## Crystals of space group R3m: calculated elastic constant C11, minimum optical phonon frequency and Poisson's ratio

Using PET-OMat-S in UPET, we computed the elastic constant C11, minimum optical phonon frequency and Poisson's ratio of 9 crystals of space group R3m. The table summarizes what came out.

| crystal | C11 (GPa) | min. optical phonon at Γ (cm⁻¹) | Poisson's ratio |
|---|---|---|---|
| HfCrSiC | 236.01 | 150.9 | 0.3576 |
| Zr2Ti2VN5 | 414.70 | 114.2 | 0.2646 |
| HfVMoC2 | 403.14 | 105.6 | 0.2754 |
| KCrSeS | 99.36 | 101.8 | 0.2408 |
| ZnRhP2 | 120.54 | 55.2 | 0.4713 |
| Al2B3As5 | 163.82 | 53.6 | 0.2410 |
| ZnCdSe2 | 77.90 | 43.0 | 0.3160 |
| Zn2Cd3SeS4 | 83.99 | 30.9 | 0.3304 |
| Cd4Te2SeS | 63.13 | 24.7 | 0.3390 |

The highest minimum optical phonon frequency in the table belongs to HfCrSiC, and the lowest minimum optical phonon frequency belongs to Cd4Te2SeS. In most rows, a higher minimum optical phonon frequency is paired with a higher elastic constant C11. Treat this as a tendency, not a rule.

When KCrSeS and Al2B3As5 are compared, the tendency is reversed: KCrSeS has the higher minimum optical phonon frequency, 101.8 cm⁻¹ against 53.6 cm⁻¹, yet its elastic constant C11 is lower, 99.36 GPa against 163.82 GPa. The mean minimum optical phonon frequency is 32.9 cm⁻¹ among the 3 crystals that contain cadmium and 96.9 cm⁻¹ among those that do not.